revPBE calculations in SIESTA supplied the density and volume per atom of the 8 crystals of three elements in the following table.

| crystal | structure | density (g/cm³) | volume per atom (Å³) |
|---|---|---|---|
| MgSnP2 | P3m1 | 3.190 | 26.671 |
| Ta3CN2 | Imm2 | 13.579 | 11.880 |
| Mg2NiAu | P4/mmm | 7.598 | 16.626 |
| ZnSiP2 | Pmn2_1 | 3.198 | 20.174 |
| InNi6Sn | P4/mmm | 9.004 | 13.502 |
| Ta2WN3 | P-62m | 14.110 | 11.529 |
| Ru4Si3Ge | R3 | 8.408 | 13.853 |
| ZnSiP2 | I-42d | 3.226 | 20.002 |

No crystal in the table exceeds MgSnP2 in volume per atom (26.671 Å³), and none falls below Ta2WN3 (11.529 Å³). The order by density is the order by volume per atom reversed, with no exception. The 3 crystals that contain phosphorus have a mean volume per atom of 22.282 Å³, the remainder one of 13.478 Å³.